The mean nearest-neighbour distance and surface energy of films that contain selenium as calculated

Below are 10 films that contain selenium with their mean nearest-neighbour distance and surface energy. All values are calculated, with PBEsol in Quantum ESPRESSO.

```
crystal,crystal structure,film,mean nearest-neighbour distance (Å),surface energy (J/m²)
Co2GeSeS2(001),P2_1,5.5 Å,2.189,0.878
Zn3BeSeS3(11-20),R3m,7.5 Å,2.205,0.411
PdSeS(100),Pca2_1,8.7 Å,2.267,0.624
LiNiSeS(11-20),P3m1,6.9 Å,2.272,0.672
PdSe(11-20),NiAs type,7.6 Å,2.526,0.630
ZnHg4Se5(11-20),R3m,6.4 Å,2.544,0.234
CdPbSe2(10-10),P6_3mc,3.7 Å,2.639,0.283
Sc2GeTe3Se(100),Imm2,11.4 Å,2.676,0.251
SnPb4Se5(11-20),R-3m,8.6 Å,2.826,0.355
SnPb4TeSe4(11-20),R3m,8.7 Å,2.848,0.352
```

The surface energy of Co2GeSeS2(001), 0.878 J/m², is the highest in the table, and that of ZnHg4Se5(11-20), 0.234 J/m², is the lowest. I find that a larger mean nearest-neighbour distance usually goes with a lower surface energy here.

The tendency does not hold for SnPb4Se5(11-20) and ZnHg4Se5(11-20). The mean nearest-neighbour distance of SnPb4Se5(11-20) is larger (2.826 Å against 2.544 Å), but its surface energy (0.355 J/m²) is higher than that of ZnHg4Se5(11-20) (0.234 J/m²). In mean nearest-neighbour distance, PdSe(11-20) and ZnHg4Se5(11-20) are almost equal, at 2.526 Å and 2.544 Å. In surface energy they are not, at 0.630 J/m² and 0.234 J/m².